The table lists the longitudinal speed of sound, Debye temperature, Poisson's ratio and volume per atom of 6 crystals that contain silver, calculated with WC in SIESTA.

```
crystal	structure	longitudinal speed of sound (km/s)	elastic Debye temperature (K)	Poisson's ratio	volume per atom (Å³)
BaAgBi	P6_3/mmc	3.1	190	0.2412	32.149
YAg	CsCl type	4.2	251	0.3245	22.812
LuAg	CsCl type	3.6	225	0.3202	21.367
AgAu3	Cu3Au type	3.7	201	0.3962	16.979
Ag3Au	Cu3Au type	3.7	218	0.3763	16.774
Cu5Ag3	I4/mmm	4.7	316	0.3462	13.575
```

On the whole, a larger volume per atom goes with a lower Poisson's ratio. The tendency does not hold for AgAu3 and Cu5Ag3. Although AgAu3 has a larger volume per atom (16.979 Å³, compared with 13.575 Å³), its Poisson's ratio is higher: 0.3962 against 0.3462. No crystal here exceeds BaAgBi in volume per atom, and none falls below Cu5Ag3.